The distance to the site's neighbours and change in volume per atom of 8 tellurium-doped crystals that contain iodine, calculated at the PET-OMat-S+D3(BJ) level with UPET, are listed in the table.

```json
[
  {"crystal": "SbSI", "crystal structure": "Pnma", "defect": "Te-doped, cell of 24 atoms", "mean distance to neighbours (Å)": 2.97, "change in volume (%)": -1.2},
  {"crystal": "AgI", "crystal structure": "wurtzite", "defect": "Te-doped, cell of 36 atoms", "mean distance to neighbours (Å)": 2.67, "change in volume (%)": -0.6},
  {"crystal": "BiI", "crystal structure": "P-1", "defect": "Te-doped, cell of 32 atoms", "mean distance to neighbours (Å)": 3.00, "change in volume (%)": -1.4},
  {"crystal": "CdHgI4", "crystal structure": "P-4m2", "defect": "Te-doped, cell of 24 atoms", "mean distance to neighbours (Å)": 2.77, "change in volume (%)": -1.6},
  {"crystal": "CuI", "crystal structure": "wurtzite", "defect": "Te-doped, cell of 36 atoms", "mean distance to neighbours (Å)": 2.48, "change in volume (%)": -0.3},
  {"crystal": "LuIO", "crystal structure": "P4/nmm", "defect": "Te-doped, cell of 24 atoms", "mean distance to neighbours (Å)": 3.73, "change in volume (%)": 2.2},
  {"crystal": "MgCdI2Br2", "crystal structure": "Pmm2", "defect": "Te-doped, cell of 24 atoms", "mean distance to neighbours (Å)": 2.75, "change in volume (%)": -1.0},
  {"crystal": "Sb2SeSI2", "crystal structure": "Pmc2_1", "defect": "Te-doped, cell of 24 atoms", "mean distance to neighbours (Å)": 2.90, "change in volume (%)": 1.7}
]
```

The largest distance to the site's neighbours is found for Te-doped LuIO (3.73 Å), the smallest for Te-doped CuI (2.48 Å). The distances to the site's neighbours are not ordered in any evident manner by the changes in volume per atom.